### The gap between filled and empty levels, outward shift of the neighbours and maximum shift of a host atom of point defects in crystals that contain scandium from calculation

The table lists the calculated gap between filled and empty levels, outward shift of the neighbours and maximum shift of a host atom of 12 point defects in crystals that contain scandium, obtained with PBEsol in VASP.

```
crystal     crystal structure                                                     defect  gap between filled and empty levels (eV)  mean outward shift of neighbours (Å)  max. shift of a host atom (Å)
Sc4Al3GaN8                 Pm                 Al vacancy (site 1 of 3), cell of 31 atoms                                     0.000                                 0.176                          0.215
ScAl2InN4                P2/m  N vacancy (next to 3 Al, 2 In and 1 Sc), cell of 31 atoms                                     0.000                                 0.040                          0.191
ScGaCu2O4               P-3m1                               Sc vacancy, cell of 31 atoms                                     0.000                                 0.151                          0.173
Sc3InN4                I4/mmm                 Sc vacancy (site 1 of 2), cell of 31 atoms                                     0.000                                 0.136                          0.171
ScAlAsP                Pmn2_1                        As-on-Al antisite, cell of 32 atoms                                     0.047                                 0.049                          0.169
Sc5Al2N7                 C2/m                 Sc vacancy (site 2 of 3), cell of 41 atoms                                     0.000                                 0.113                          0.165
YScGaInN4                P2/m                        In-on-Sc antisite, cell of 32 atoms                                     0.270                                 0.049                          0.133
La2YScO6                 Amm2                 O vacancy (next to 2 Sc), cell of 29 atoms                                     0.863                                 0.000                          0.104
Sc2AlGaS6                  R3          Ga-on-Sc antisite (site 1 of 2), cell of 30 atoms                                     1.252                                -0.075                          0.079
YSc2InN4                 P2/m          In-on-Sc antisite (site 2 of 2), cell of 32 atoms                                     0.882                                 0.054                          0.065
YScN2                  P4/mmm                         Sc-on-Y antisite, cell of 32 atoms                                     0.016                                -0.058                          0.059
MgSc4ZnS8               F-43m                        Zn-on-Sc antisite, cell of 28 atoms                                     0.000                                -0.032                          0.045
```

Among these crystals, the Al vacancy in Sc4Al3GaN8 has the largest maximum shift of a host atom, at 0.215 Å, and the Zn-on-Sc antisite in MgSc4ZnS8 the smallest maximum shift of a host atom, at 0.045 Å. Crystals with a larger maximum shift of a host atom tend to have a larger outward shift of the neighbours. Against this tendency, the N vacancy in ScAl2InN4 has a larger maximum shift of a host atom than the Sc vacancy in Sc5Al2N7 (0.191 Å and 0.165 Å) and still a smaller outward shift of the neighbours (0.040 Å and 0.113 Å). The 4 crystals that contain yttrium have a mean maximum shift of a host atom of 0.090 Å, the others one of 0.151 Å.